# Calculated effective hole mass, effective electron mass and band gap for crystals of two elements

We calculated effective hole mass, effective electron mass and band gap for 13 crystals of two elements with r2SCAN+D3(BJ), running GPAW. The values follow. Relaxation of the structures was done earlier, with PBEsol. The mean atomic mass is not a calculated result but follows from the formula.

```json
[
  {"crystal": "CdTe", "structure": "wurtzite", "mean atomic mass (u)": 120.0, "hole mass (mₑ)": 0.250, "electron mass (mₑ)": 0.10, "band gap (eV)": 1.30},
  {"crystal": "CdSe", "structure": "wurtzite", "mean atomic mass (u)": 95.7, "hole mass (mₑ)": 0.271, "electron mass (mₑ)": 0.10, "band gap (eV)": 1.13},
  {"crystal": "CdS", "structure": "wurtzite", "mean atomic mass (u)": 72.2, "hole mass (mₑ)": 0.403, "electron mass (mₑ)": 0.16, "band gap (eV)": 1.65},
  {"crystal": "CuI", "structure": "zinc blende", "mean atomic mass (u)": 95.2, "hole mass (mₑ)": 0.460, "electron mass (mₑ)": 0.18, "band gap (eV)": 1.80},
  {"crystal": "Li2Te", "structure": "antifluorite", "mean atomic mass (u)": 47.2, "hole mass (mₑ)": 0.485, "electron mass (mₑ)": 0.35, "band gap (eV)": 2.90},
  {"crystal": "AlN", "structure": "wurtzite", "mean atomic mass (u)": 20.5, "hole mass (mₑ)": 0.699, "electron mass (mₑ)": 0.31, "band gap (eV)": 4.91},
  {"crystal": "Li2S", "structure": "antifluorite", "mean atomic mass (u)": 15.3, "hole mass (mₑ)": 0.736, "electron mass (mₑ)": 0.39, "band gap (eV)": 3.86},
  {"crystal": "BaSe2", "structure": "I4/mmm", "mean atomic mass (u)": 98.4, "hole mass (mₑ)": 0.750, "electron mass (mₑ)": 0.88, "band gap (eV)": 1.31},
  {"crystal": "BaS2", "structure": "I4/mmm", "mean atomic mass (u)": 67.2, "hole mass (mₑ)": 0.984, "electron mass (mₑ)": 0.48, "band gap (eV)": 1.55},
  {"crystal": "SrCl2", "structure": "fluorite", "mean atomic mass (u)": 52.8, "hole mass (mₑ)": 1.055, "electron mass (mₑ)": 0.72, "band gap (eV)": 5.99},
  {"crystal": "KBr", "structure": "rock salt", "mean atomic mass (u)": 59.5, "hole mass (mₑ)": 1.367, "electron mass (mₑ)": 0.39, "band gap (eV)": 5.14},
  {"crystal": "KCl", "structure": "rock salt", "mean atomic mass (u)": 37.3, "hole mass (mₑ)": 1.694, "electron mass (mₑ)": 0.45, "band gap (eV)": 5.95},
  {"crystal": "BaO2", "structure": "I4/mmm", "mean atomic mass (u)": 56.4, "hole mass (mₑ)": 3.033, "electron mass (mₑ)": 0.54, "band gap (eV)": 2.62}
]
```

A larger effective electron mass tends to go with a larger effective hole mass, though not without exceptions. The tendency fails for BaSe2 and KCl: effective electron mass 0.88 mₑ against 0.45 mₑ, effective hole mass 0.750 mₑ against 1.694 mₑ. The crystal with the larger effective electron mass, BaSe2, has the smaller effective hole mass. The effective electron mass averages 0.12 mₑ among the 3 crystals that contain cadmium and 0.47 mₑ among the rest.